## Computed values: change in volume per atom, substitution energy and density of states near the Fermi level of bismuth-doped crystals

The table covers 8 bismuth-doped crystals. Its columns give the change in volume per atom, substitution energy and density of states near the Fermi level, computed with r2SCAN in the unnamed plane-wave code.

| crystal | crystal structure | defect | change in volume (%) | substitution energy (eV) | DOS within 0.4 eV of the Fermi level (states/eV per atom) |
|---|---|---|---|---|---|
| TiTaCN | R3m | Bi-doped, cell of 28 atoms | 3.7 | 7.56 | 0.3 |
| WSiGe | Amm2 | Bi-doped, cell of 24 atoms | 3.5 | 2.99 | 0.2 |
| ThRu2Ge2 | I4/mmm | Bi-doped, cell of 25 atoms | 2.7 | 1.94 | 0.4 |
| Cu2GeSe3 | Imm2 | Bi-doped, cell of 30 atoms | 2.2 | 1.79 | 0.2 |
| ThGeSe | I4/mmm | Bi-doped, cell of 30 atoms | 1.4 | 0.36 | 0.2 |
| IrSn2 | fluorite | Bi-doped, cell of 24 atoms | 1.4 | 0.64 | 0.4 |
| Mg6GaSb | Pmm2 | Bi-doped, cell of 32 atoms | 0.9 | 0.29 | 0.4 |
| CaRu4Sn6 | I-42m | Bi-doped, cell of 33 atoms | 0.5 | 0.25 | 0.6 |

Compare the change in volume per atom with the substitution energy. In most cases the crystal whose change in volume per atom is larger also has the higher substitution energy. Bi-doped TiTaCN has the largest change in volume per atom in the table, at 3.7 %. Bi-doped CaRu4Sn6 has the smallest change in volume per atom, at 0.5 %.

Each defect carries no charge. The energies assume atoms are exchanged with the pure elements.